For 13 crystals that contain oxygen, the formation energy and band gap were calculated with PBE in GPAW and are given in the table.

| crystal | structure | formation energy (eV/atom) | band gap (eV) |
|---|---|---|---|
| ZnSO4 | Pnma | -1.361 | 3.847 |
| ZrHfGe2O8 | P422 | -2.493 | 3.567 |
| SrBiClO2 | Cmcm | -2.021 | 3.348 |
| Nb2O5 | Pbam | -2.662 | 2.507 |
| PbTiO3 | R3m | -2.274 | 2.384 |
| AlIn3O6 | R32 | -1.847 | 1.587 |
| MgZn2O3 | C222_1 | -1.813 | 1.482 |
| LiBiO3 | R-3 | -1.196 | 1.259 |
| Na4RuO4 | I4/m | -1.280 | 0.166 |
| SrNbO3 | Imma | -2.847 | 0.000 |
| Ba2TaSbO6 | P4/mmm | -2.418 | 0.000 |
| TiZn2SiO6 | P4/mmm | -1.764 | 0.000 |
| BaSrRu2O6 | Imm2 | -1.740 | 0.000 |

Among these crystals, the formation energy is highest for LiBiO3 (-1.196 eV/atom) and lowest for SrNbO3 (-2.847 eV/atom). No clear trend links the band gap to the formation energy here.

Band gaps calculated with PBE are usually smaller than measured ones. A calculated result does not prove that a crystal can be made. Some of the crystals in this set exist only on paper.